Listed here are 12 crystals of two elements with their Fermi velocity and density of states near the Fermi level. These are calculated values, obtained with AM05 in Elk, not measurements. The crystal structures were relaxed beforehand with r2SCAN, a different method from the one used for the values here. The mean atomic mass needs no calculation of this kind, since it is fixed by the formula of each crystal.

```
crystal  structure  mean Fermi velocity (×10⁵ m/s)  DOS within 0.2 eV of the Fermi level (states/eV per atom)  mean atomic mass (u)
MoB2        P6/mmm                           6.469                                                      0.492                 39.19
In2Rh       P4/mmm                           6.994                                                      0.496                110.85
LaTe     CsCl type                           3.746                                                      1.036                133.25
LaGa2       P6/mmm                           4.689                                                      0.552                 92.79
CdAu     CsCl type                          15.058                                                      0.246                154.69
ScCu2       I4/mmm                           4.931                                                      0.395                 57.35
IrSi2     fluorite                           8.200                                                      0.345                 82.80
AlAu          Cmmm                          12.925                                                      0.216                111.98
TiAl        P4/mmm                           3.620                                                      0.930                 37.42
AlAu          R-3m                          10.540                                                      0.349                111.98
AlRu     CsCl type                           5.628                                                      0.787                 64.03
PdTe     NiAs type                           5.732                                                      0.525                117.01
```

Broadly, the Fermi velocity moves against the density of states near the Fermi level: a higher density of states near the Fermi level mostly goes with a lower Fermi velocity. Compare In2Rh with ScCu2: the density of states near the Fermi level of In2Rh is higher (0.496 states/eV per atom against 0.395 states/eV per atom), while its Fermi velocity is higher (6.994 ×10⁵ m/s against 4.931 ×10⁵ m/s). This runs against the tendency. The 3 crystals that contain gold have a mean Fermi velocity of 12.841 ×10⁵ m/s. For the others the mean is 5.557 ×10⁵ m/s. Of the crystals listed, CdAu has the highest Fermi velocity, at 15.058 ×10⁵ m/s, and TiAl has the lowest Fermi velocity, at 3.620 ×10⁵ m/s.